None of the numbers in this table were measured. They are the defect formation energy and maximum shift of a host atom of 13 point defects in crystals that contain titanium, computed with PET-OMat-S in UPET.

| crystal | crystal structure | defect | defect formation energy (eV) | max. shift of a host atom (Å) |
|---|---|---|---|---|
| Ti2AlCu | Pmmm | N interstitial, cell of 33 atoms | -2.6 | 0.08 |
| TiSe2 | – | Se vacancy, sheet, cell of 35 atoms | -0.3 | 0.40 |
| Ti3Al8Mo | Amm2 | C interstitial, cell of 37 atoms | 0.2 | 0.14 |
| TiNbAl12W2 | Pmmm | Ti-on-Al antisite (site 4 of 6), cell of 32 atoms | 0.3 | 0.07 |
| TiCdNiTe4 | – | Cd-on-Te antisite (next to 3 Ni and 3 Ti), sheet, cell of 28 atoms | 1.1 | 0.15 |
| TiAl2 | Cmcm | Al vacancy (next to 8 Al and 4 Ti), cell of 35 atoms | 1.7 | 0.09 |
| Hf2Ti2P3 | R3 | Hf vacancy (next to 6 P and 3 Ti), cell of 27 atoms | 1.9 | 0.14 |
| TiVBe4 | F-43m | Be vacancy, cell of 23 atoms | 2.2 | 0.05 |
| HfTiVN3 | P3m1 | Hf vacancy, cell of 23 atoms | 2.5 | 0.22 |
| TiW7 | P2/m | W vacancy (site 3 of 4), cell of 31 atoms | 3.6 | 0.05 |
| Ti3WC4 | R-3m | C interstitial, cell of 33 atoms | 4.7 | 0.47 |
| ZrTiSeC | R3m | Zr interstitial, cell of 29 atoms | 5.7 | 0.79 |
| TiTaNbC3 | P3m1 | Ti vacancy, cell of 23 atoms | 6.0 | 0.06 |

Of all the crystals in the table, the Ti vacancy in TiTaNbC3 has the highest defect formation energy, at 6.0 eV, and the N interstitial in Ti2AlCu has the lowest, at -2.6 eV. There is no evident pattern connecting the maximum shift of a host atom with the defect formation energy among these crystals. If we separate the 3 crystals that contain carbon from the rest, the mean defect formation energy comes to 5.5 eV for that group and 1.1 eV for the others.

These defects carry no charge, and their energies are calculated for atoms exchanged with the pure elements.